**A table of substitution energy, density of states near the Fermi level, distance to the site's neighbours and change in volume per atom for magnesium-doped crystals**

The table below lists the substitution energy, density of states near the Fermi level, distance to the site's neighbours and change in volume per atom of 9 magnesium-doped crystals, all calculated with PBE in VASP 6.6.1.

| crystal | crystal structure | defect | substitution energy (eV) | DOS within 0.4 eV of the Fermi level (states/eV per atom) | mean distance to neighbours (Å) | change in volume (%) |
|---|---|---|---|---|---|---|
| InCoO3 | P6_3/mmc | Mg-doped, cell of 30 atoms | −3.471 | 0.556 | 2.06 | 1.42 |
| LiNiO2 | I4_1/amd | Mg-doped, cell of 32 atoms | −1.578 | 0.373 | 2.03 | 1.30 |
| AgSbTe2 | R-3m | Mg-doped, cell of 28 atoms | −1.139 | 0.228 | 2.99 | 0.89 |
| LiPt2 | cubic Laves | Mg-doped, cell of 24 atoms | −0.750 | 0.365 | 3.13 | 0.29 |
| Al2Ga2AsN3 | P3m1 | Mg-doped, cell of 32 atoms | −0.370 | 0.079 | 2.11 | 0.46 |
| InTl | R-3m | Mg-doped, cell of 32 atoms | 0.020 | 0.574 | 3.42 | −0.74 |
| InAuSb2 | R3m | Mg-doped, cell of 28 atoms | 0.214 | 0.654 | 2.83 | −0.51 |
| ZnAl4Pd | I222 | Mg-doped, −1.2% biaxial strain in the (100) plane, cell of 24 atoms | 0.767 | 0.352 | 2.70 | 1.20 |
| HfTiC2 | R-3m | Mg-doped, cell of 28 atoms | 4.390 | 0.245 | 2.31 | 1.15 |

Mg-doped InCoO3 has the largest change in volume per atom in the table, 1.42 %, while Mg-doped InTl has the smallest, −0.74 %. The table shows an opposing tendency: a larger change in volume per atom usually goes with a smaller distance to the site's neighbours.

With a change in volume per atom of 1.20 %, Mg-doped ZnAl4Pd outranks Mg-doped Al2Ga2AsN3 at 0.46 %. Its distance to the site's neighbours, however, comes out larger: 2.70 Å for Mg-doped ZnAl4Pd against 2.11 Å for Mg-doped Al2Ga2AsN3. The 3 crystals that contain indium have a mean change in volume per atom of 0.06 %, while the others average 0.88 %. All defects here carry no charge, and their energies assume that atoms are exchanged with the pure elements.